### Calculated birefringence, electronic permittivity, mean nearest-neighbour distance and static permittivity of crystals that contain sulfur

The table below lists the birefringence, electronic permittivity, mean nearest-neighbour distance and static permittivity of 7 crystals that contain sulfur. All values were calculated with r2SCAN in the unnamed code.

\begin{tabular}{lrrrrr}
\hline
crystal & structure & birefringence, extraordinary less ordinary index & electronic relative permittivity & mean nearest-neighbour distance (Å) & static relative permittivity \\
\hline
LiAlS2 & I-42d & 0.03 & 4.00 & 2.305 & 6.45 \\
Mg2SeS & R3m & 0.01 & 4.01 & 2.483 & 6.55 \\
KMg2InS4 & I-42m & -0.03 & 4.13 & 2.537 & 7.43 \\
BaS & rock salt & 0.00 & 4.38 & 3.213 & 13.08 \\
Mg2TeS & P3m1 & 0.02 & 4.49 & 2.540 & 7.31 \\
GeS2 & I-42d & 0.04 & 5.31 & 2.228 & 8.03 \\
Cd4SeS3 & P-43m & 0.00 & 5.76 & 2.563 & 9.38 \\
\hline
\end{tabular}

The birefringence and the mean nearest-neighbour distance move mostly in opposite directions: a higher birefringence usually goes with a smaller mean nearest-neighbour distance. The birefringence of BaS is higher than that of KMg2InS4, 0.00 compared with -0.03, and still its mean nearest-neighbour distance is larger: 3.213 Å for BaS, 2.537 Å for KMg2InS4. The largest mean nearest-neighbour distance in this set belongs to BaS (3.213 Å) and the smallest to GeS2 (2.228 Å).